**Comparison of effective electron mass, density and volume per atom across crystals that contain selenium**

Listed below are 7 crystals that contain selenium with their effective electron mass, density and volume per atom. All values were computed with HSE06 using VASP.

```
crystal,electron mass (mₑ),density (g/cm³),volume per atom (Å³)
Cu2HgSnSe3S (Cm),0.1,6.18,24.0
SnSe2 (I-42d),0.3,4.57,33.5
GeSe2 (P4_12_12),0.6,4.51,28.3
LiCdAgSiSe4 (I-4),0.2,4.77,24.9
MgSe (zinc blende),0.2,3.27,26.3
ZnIn2SeS3 (Cm),0.2,4.44,25.1
LiTaSe3 (R3c),0.5,6.44,21.9
```

Of all entries, SnSe2 has the largest volume per atom, at 33.5 Å³. LiTaSe3 has the smallest, at 21.9 Å³. A higher density generally goes with a smaller volume per atom.

Compare SnSe2 and MgSe. The density is higher for SnSe2 (4.57 g/cm³) than for MgSe (3.27 g/cm³), while the volume per atom is larger for SnSe2 (33.5 Å³) than for MgSe (26.3 Å³). The higher density of SnSe2 follows from its heavier atoms, 92.22 u on average against 51.64 u for MgSe. This outweighs its larger volume per atom, since density is mean atomic mass divided by volume per atom.

Calculations of this kind do not show whether all of these crystals can be made. Some exist only on paper.